## The surface energy and mean nearest-neighbour distance of films that contain sulfur

Calculations with CHGNet 0.3.0 in the chgnet package provided the surface energy and mean nearest-neighbour distance of 9 films that contain sulfur, which are listed in the table below.

```
crystal            crystal structure    film  surface energy (J/m²)  mean nearest-neighbour distance (Å)
NaBiS2(11-20)                   R-3m   6.1 Å                   0.21                               2.7638
CdHgTeS(11-20)                  P3m1   6.6 Å                   0.06                               2.5985
Cd6TeSe2S3(10-10)               P31m   6.5 Å                   0.15                               2.5568
Mg6Te2SeS3(10-10)               P31m  19.2 Å                   0.29                               2.5087
LiNbS2(11-20)               P6_3/mmc   8.3 Å                   0.83                               2.4588
Zn2SeS(11-20)                    R3m   5.8 Å                   0.30                               2.3399
CuInS2(110)                    I-42d   3.9 Å                   0.20                               2.2757
Ga2S3(010)                        Cc   6.4 Å                   0.15                               2.2572
NaCu4S4(11-20)                 P-3m1   5.6 Å                   0.22                               2.2469
```

The values in the table reveal no clear connection between mean nearest-neighbour distance and surface energy. With 2.7638 Å, the mean nearest-neighbour distance of NaBiS2(11-20) is the largest in the table. That of NaCu4S4(11-20), 2.2469 Å, is the smallest.